# Data set: minimum direct gaps of crystals that contain lanthanum

For 10 crystals that contain lanthanum, we report the minimum direct gaps as obtained from calculations with PBE, run in FLEUR MaX-R8.1. The crystal structures used here had already been relaxed with PBEsol before these calculations were run. The mean atomic mass in the table is not a result of the calculations but follows directly from the chemical formula.

\begin{tabular}{lrr}
\hline
crystal & minimum direct gap (eV) & mean atomic mass (u) \\
\hline
LaI3 (P6\_3/m) & 2.27 & 130 \\
La2I3Br3 (P-6) & 2.61 & 112 \\
LaMg2Te3F (P-6m2) & 1.44 & 84 \\
CsLaS2 (R-3m) & 2.61 & 84 \\
LaScPbO4 (I4mm) & 2.15 & 65 \\
NaLaS2 (I4\_1/amd) & 2.47 & 57 \\
LaAl2BiO6 (I-42m) & 2.69 & 50 \\
La2ScAlO6 (Fm-3m) & 3.26 & 45 \\
LaAlO3 (R-3c) & 4.06 & 43 \\
LaYAl2O6 (I-42m) & 3.71 & 38 \\
\hline
\end{tabular}

Among the crystals listed, the largest minimum direct gap belongs to LaAlO3 (4.06 eV) and the smallest minimum direct gap to LaMg2Te3F (1.44 eV). As a rule, though not without exceptions, the crystals whose minimum direct gap is larger are those whose mean atomic mass is lower. Set against LaScPbO4, La2I3Br3 breaks the pattern: with 2.61 eV its minimum direct gap is larger than the 2.15 eV of LaScPbO4, but with 112 u its mean atomic mass is higher than the 65 u of LaScPbO4. Splitting the table into the 4 crystals that contain aluminium and all others gives mean minimum direct gaps of 3.43 eV and 2.26 eV, respectively.